Density and volume per atom across crystals of three elements

For 14 crystals of three elements, we calculated the density and volume per atom. The calculations used SevenNet-0+D3(BJ) and were carried out in SevenNet 0.13.0. The mean atomic mass needs no simulation. Each formula determines it.

```json
[
  {"crystal": "Sc5GaN6 (C2/m)", "density (g/cm³)": 4.807, "volume per atom (Å³)": 10.90, "mean atomic mass (u)": 32},
  {"crystal": "Li2Si2O5 (Ccc2)", "density (g/cm³)": 2.439, "volume per atom (Å³)": 11.35, "mean atomic mass (u)": 17},
  {"crystal": "Sc6InN7 (Immm)", "density (g/cm³)": 5.041, "volume per atom (Å³)": 11.35, "mean atomic mass (u)": 34},
  {"crystal": "CdCO3 (R-3c)", "density (g/cm³)": 4.882, "volume per atom (Å³)": 11.73, "mean atomic mass (u)": 34},
  {"crystal": "SrTiO3 (Amm2)", "density (g/cm³)": 5.065, "volume per atom (Å³)": 12.03, "mean atomic mass (u)": 37},
  {"crystal": "ZnSnN2 (Pna2_1)", "density (g/cm³)": 6.410, "volume per atom (Å³)": 13.74, "mean atomic mass (u)": 53},
  {"crystal": "Si3GeO8 (P321)", "density (g/cm³)": 2.447, "volume per atom (Å³)": 16.11, "mean atomic mass (u)": 24},
  {"crystal": "InClO (Fddd)", "density (g/cm³)": 5.694, "volume per atom (Å³)": 16.16, "mean atomic mass (u)": 55},
  {"crystal": "WMoS4 (P-6m2)", "density (g/cm³)": 6.577, "volume per atom (Å³)": 17.17, "mean atomic mass (u)": 68},
  {"crystal": "HfIN (R-3m)", "density (g/cm³)": 8.752, "volume per atom (Å³)": 20.20, "mean atomic mass (u)": 106},
  {"crystal": "Al5As2P3 (R3m)", "density (g/cm³)": 2.960, "volume per atom (Å³)": 21.19, "mean atomic mass (u)": 38},
  {"crystal": "SbSBr (Pnma)", "density (g/cm³)": 5.051, "volume per atom (Å³)": 25.61, "mean atomic mass (u)": 78},
  {"crystal": "ZrPbBr6 (P312)", "density (g/cm³)": 4.798, "volume per atom (Å³)": 33.65, "mean atomic mass (u)": 97},
  {"crystal": "MgHg3Te4 (Pm)", "density (g/cm³)": 6.800, "volume per atom (Å³)": 34.69, "mean atomic mass (u)": 142}
]
```

The volume per atom spans a range from 10.90 Å³ for Sc5GaN6 to 34.69 Å³ for MgHg3Te4. Look down the table, and a pattern appears. A higher mean atomic mass generally goes with a larger volume per atom. Sc6InN7 and Si3GeO8 break the pattern. The mean atomic mass of Sc6InN7, 34 u, is higher than the 24 u of Si3GeO8. Even so, its volume per atom is smaller: 11.35 Å³ against 16.11 Å³.